**Table of minimum direct gaps, crystals of three elements**

Calculated values (LDA, GPAW) of the minimum direct gaps are tabulated for 18 crystals of three elements. The crystal structures had been relaxed beforehand with PBEsol. Mean atomic masses are taken from the formulas, not from the calculations.

```
crystal,structure,minimum direct gap (eV),mean atomic mass (u)
PbZrO3,P4mm,2.5,69.28
MgAl2O4,R3m,4.5,20.32
TiGeO4,P2_1/c,1.4,30.75
ZrTiO4,C2,3.5,33.85
PbPS3,P2_1/c,2.2,66.87
MgBeO2,P3m1,4.5,16.33
Ga2AsP,Cmm2,1.0,61.34
Si2GeN4,Pm,3.8,26.40
AlBAs2,P-4m2,0.6,46.91
Ge2SnTe3,P-3m1,0.2,107.80
HfTiSe4,Pc,0.5,90.37
AlInAs2,R3m,0.4,72.91
Al2GaP3,Imm2,1.9,36.10
Ge3SnO8,P2/m,1.1,38.72
AlBN2,R3m,3.9,16.45
CdSO4,Pmn2_1,3.4,34.74
Pb3Te2S,I4/mmm,0.2,151.48
InAlN2,R3m,0.9,42.45
```

Split by whether they contain arsenic, the crystals give mean minimum direct gaps of 0.7 eV (3 crystals) and 2.3 eV (the rest). Where the mean atomic mass is higher, the minimum direct gap is mostly smaller. Against the tendency, the minimum direct gap of PbZrO3 is larger than that of Ge3SnO8 (2.5 eV against 1.1 eV), although PbZrO3 has the higher mean atomic mass (69.28 u against 38.72 u).